Calculated density of states near the Fermi level and elastic constant C44 of crystals of two elements

We calculated the density of states near the Fermi level and elastic constant C44 of 9 crystals of two elements with PBE, using the unnamed plane-wave code, and collected the results in the table. Unlike the other columns, the mean atomic mass comes from the chemical formula, not from the calculations.

\begin{tabular}{lrrr}
\hline
crystal & DOS within 0.2 eV of the Fermi level (states/eV per atom) & C44 (GPa) & mean atomic mass (u) \\
\hline
Li2F (CdI2 type) & 0.14 & 4.4 & 11 \\
NbAu7 (Im-3m) & 1.45 & 13.0 & 184 \\
LuMg3 (Cu3Au type) & 0.79 & 39.2 & 62 \\
CoCu (WC type) & 0.97 & 46.8 & 61 \\
Fe3Sn (Fm-3m) & 0.89 & 90.8 & 72 \\
WN (WC type) & 0.52 & 110.3 & 99 \\
TiN (rock salt) & 0.43 & 166.6 & 31 \\
CrN (WC type) & 0.71 & 169.1 & 33 \\
TaCo3 (Cu3Au type) & 0.97 & 177.1 & 89 \\
\hline
\end{tabular}

Start with the extremes: the elastic constant C44 is highest for TaCo3, at 177.1 GPa, and lowest for Li2F, at 4.4 GPa. There is no clear tendency between elastic constant C44 and mean atomic mass among these crystals. Averaged over the 3 crystals that contain nitrogen, the elastic constant C44 is 148.7 GPa. The remaining crystals average 61.9 GPa.